**Computed values of effective hole mass and minimum direct gap for sheets that contain tellurium**

For 6 sheets that contain tellurium, the table gives the effective hole mass and minimum direct gap as calculated with LDA in SIESTA 5.4.2. The structures entering these calculations are those obtained earlier by relaxation with PBE+D3(BJ).

| crystal | form | hole mass (mₑ) | minimum direct gap (eV) |
|---|---|---|---|
| InTe | 2 layers | 1.3 | 0.945 |
| Bi2Te3 | 3 layers | 1.1 | 0.463 |
| Sb2Te2Se | single layer | 0.6 | 0.891 |
| Sc2BiSbTe2Se4 | single layer | 0.4 | 1.445 |
| Sb4Te3S3 | single layer | 0.4 | 1.009 |
| In4TeSeS2 | single layer | 0.3 | 1.326 |

With 1.445 eV, Sc2BiSbTe2Se4 has the largest minimum direct gap of all, while the minimum direct gap of Bi2Te3, 0.463 eV, is the smallest in the table. The minimum direct gap and the effective hole mass mostly move in opposite directions: crystals with a larger minimum direct gap usually show a smaller effective hole mass.

The tendency does not hold for InTe and Bi2Te3. Although InTe has a larger minimum direct gap (0.945 eV, compared with 0.463 eV), its effective hole mass is larger: 1.3 mₑ against 1.1 mₑ. The 3 crystals that contain selenium have a mean minimum direct gap of 1.221 eV, the others one of 0.806 eV.